The table holds formation energy and mean nearest-neighbour distance for 13 crystals of 5 elements. The values come from PBEsol calculations run in VASP.

| crystal | structure | formation energy (eV/atom) | mean nearest-neighbour distance (Å) |
|---|---|---|---|
| AlGa2InSbAs3 | Cm | -0.214 | 2.50 |
| Al4Tl4Sb3AsP4 | P3m1 | 0.024 | 2.55 |
| Cd2GeSnAsP3 | Pm | -0.004 | 2.44 |
| Mg2CoNi4RhC2 | I4/mmm | -0.188 | 2.05 |
| Cs2InAgCl2F4 | I4/mmm | -2.029 | 2.43 |
| Sr3LaTaAl3O12 | Amm2 | -3.122 | 2.04 |
| In3AgSbAsSe2 | Pm | -0.226 | 2.64 |
| AlIn3Cu2Au2Te8 | C2 | -0.207 | 2.63 |
| Ga2In6Te6SeS | P1 | -0.289 | 2.88 |
| Cd5PbTeSe2S3 | Cm | -0.472 | 2.60 |
| SrCaHfMnO6 | Pmmm | -2.878 | 2.07 |
| Cs2NaLaBr5Cl | I4mm | -2.017 | 3.04 |
| CsRbZrI3Br3 | C2 | -1.618 | 2.92 |

Of all entries, Al4Tl4Sb3AsP4 has the highest formation energy, at 0.024 eV/atom, and Sr3LaTaAl3O12 the lowest, at -3.122 eV/atom. Sorting by formation energy gives no recognisable order in mean nearest-neighbour distance. Compare Cs2InAgCl2F4 and Cs2NaLaBr5Cl: formation energy -2.029 eV/atom and -2.017 eV/atom, mean nearest-neighbour distance 2.43 Å and 3.04 Å. Similar in one, clearly apart in the other.